**Lattice parameter a, band gap and minimum optical phonon frequency of crystals of space group P4/nmm**

Each of the 7 crystals of space group P4/nmm in the table has its lattice parameter a, band gap and minimum optical phonon frequency listed, as calculated with PBE+D3(BJ) in VASP.

| crystal | a (Å) | band gap (eV) | min. optical phonon at Γ (cm⁻¹) |
|---|---|---|---|
| AgI | 4.394 | 1.2 | 37.3 |
| YIO | 3.914 | 3.4 | 55.2 |
| HfSiS | 3.497 | 0.0 | 104.4 |
| HfSiTe | 3.648 | 0.0 | 72.0 |
| HfSiSe | 3.571 | 0.0 | 97.2 |
| CuCl | 3.743 | 0.9 | 46.6 |
| BiBrO | 3.937 | 2.2 | 64.2 |

In most pairs, the crystal with the larger lattice parameter a has the lower minimum optical phonon frequency. The tendency does not hold for BiBrO and CuCl. The lattice parameter a of BiBrO is larger, at 3.937 Å against 3.743 Å, but its minimum optical phonon frequency is higher: 64.2 cm⁻¹ against 46.6 cm⁻¹.